Results for crystals of three elements: band gaps

Below are the band gaps of 16 crystals of three elements. They were calculated, not measured. The method was mBJ, and the program was VASP 6.6.1. Structures were not relaxed in this step. They had been relaxed beforehand with r2SCAN. The mean atomic mass is not a result of the calculations. It follows from the formula.

| crystal | structure | mean atomic mass (u) | band gap (eV) |
|---|---|---|---|
| Ge2Sb2Se5 | Cm | 87.1 | 0.2 |
| InCuSe2 | P-4m2 | 84.1 | 0.3 |
| GaIn2Sb3 | Imm2 | 110.8 | 0.4 |
| Zr3HfSe8 | C222 | 90.3 | 0.4 |
| MnCuO2 | P-1 | 37.6 | 1.2 |
| In2HgSe4 | I-4 | 106.6 | 1.5 |
| WGeO5 | Pm | 48.1 | 1.7 |
| Zn2Cd3Te5 | Imm2 | 110.6 | 1.9 |
| Ca3ZnO4 | Pm-3m | 31.2 | 3.4 |
| KTaO3 | cubic perovskite | 53.6 | 3.5 |
| LiNbO3 | R3c | 29.6 | 4.2 |
| CsGaO2 | Fd-3m | 58.7 | 4.9 |
| SnSiO4 | Cc | 35.1 | 5.4 |
| K3TaO8 | I-42m | 35.5 | 5.5 |
| Si5GeN8 | Pm | 23.2 | 5.5 |
| ScPO4 | I4_1/amd | 23.3 | 5.7 |

- Where the mean atomic mass is higher, the band gap is mostly smaller.
- Zn2Cd3Te5 does not fit this pattern when set beside InCuSe2. Its mean atomic mass is higher, 110.6 u against 84.1 u. Its band gap is larger, 1.9 eV against 0.3 eV.
- The tendency also fails for CsGaO2 relative to MnCuO2. Here CsGaO2 is the crystal with the higher mean atomic mass, 58.7 u as opposed to 37.6 u. Its band gap, however, is larger than that of MnCuO2, with 4.9 eV as opposed to 1.2 eV.
- Split the table into the 4 crystals that contain selenium and the others. The mean band gap is 0.6 eV in the first group. It is 3.6 eV in the second.